### Results for crystals with the fluorite structure: density, lattice parameter a and band gap

I computed the density, lattice parameter a and band gap for 8 crystals with the fluorite structure with rev-vdW-DF2, using VASP 6.6.1, and collect the results in the following table.

```
crystal  density (g/cm³)  a (Å)  band gap (eV)
CO2                3.250  4.480            0.0
CuN2               5.591  4.773            0.0
TiH2               3.875  4.406            0.0
SnO2               7.514  5.107            0.0
CoCl2              3.908  6.043            0.6
MnCl2              3.347  6.297            1.6
SnCl2              3.839  6.897            2.6
GeF2               4.423  5.497            3.8
```

Crystals with a larger band gap mostly have a larger lattice parameter a as well. I note an exception in GeF2 and MnCl2: GeF2 has the larger band gap (3.8 eV, against 1.6 eV for MnCl2), while its lattice parameter a of 5.497 Å is smaller than the 6.297 Å of MnCl2.